Below are 13 films with (100) faces. For each, the table gives surface energy and work function as calculated with r2SCAN in the unnamed plane-wave code.

```
crystal         crystal structure    film  surface energy (J/m²)  work function (eV)
Ni2B(100)                  I4/mcm   9.8 Å                   2.97               4.386
InSb(100)                   I-4m2  17.9 Å                   0.39               4.265
AlIn2SbP2(100)               I4mm   3.7 Å                   0.33               3.535
NiRuSi2(100)               Pmn2_1   7.5 Å                   2.16               4.666
Ga3Sb2N(100)                I-4m2   3.9 Å                   0.30               4.516
Sc4AlN5(100)                 C2/m   9.0 Å                   3.72               3.256
V2In(100)                  I4/mmm   4.7 Å                   2.02               3.625
LaCuAuGe2(100)              I-4m2  10.7 Å                   1.24               3.981
Rh2Ru5(100)                  C2/m   8.8 Å                   2.85               4.760
ReGe2(100)                   C2/m  12.0 Å                   1.70               4.716
Ti2N(100)                I4_1/amd   8.2 Å                   2.01               3.231
NbSiAs(100)                P4/nmm   7.0 Å                   1.99               4.470
YAl2N3(100)                P2_1/m   5.6 Å                   3.13               2.920
```

The highest surface energy is that of Sc4AlN5(100), at 3.72 J/m². The lowest surface energy is that of Ga3Sb2N(100), at 0.30 J/m². In this table, work function and surface energy show no clear relation. Mean surface energy: 0.34 J/m² for the 3 crystals that contain antimony, 2.38 J/m² for the rest. Compare Ga3Sb2N(100) with NbSiAs(100). Work function: 4.516 eV and 4.470 eV, nearly the same. Surface energy: 0.30 J/m² and 1.99 J/m², clearly different.